# On the densities of states near the Fermi level of crystals of space group Pmm2

Calculations with rSCAN in VASP 6.6.1 yield the densities of states near the Fermi level for 9 crystals of space group Pmm2. These values make up the table. The crystal structures had been relaxed beforehand with a different method, r2SCAN. No calculation enters the mean atomic mass. It is derived from the formula of each crystal.

\begin{tabular}{lrr}
\hline
crystal & DOS within 0.2 eV of the Fermi level (states/eV per atom) & mean atomic mass (u) \\
\hline
Ag3P & 0.27 & 88.6 \\
GaAg6Sb & 0.27 & 104.8 \\
Ag5PdSn2 & 0.28 & 110.4 \\
Ag3As & 0.28 & 99.6 \\
Ag3Sb & 0.29 & 111.3 \\
Ag3Bi & 0.29 & 133.1 \\
Ti3WSi4 & 0.45 & 55.0 \\
Al3GaSb4 & 0.51 & 79.7 \\
NiRuWMo & 0.93 & 109.9 \\
\hline
\end{tabular}

Sorting the crystals by density of states near the Fermi level leaves their mean atomic masses without a recognizable pattern.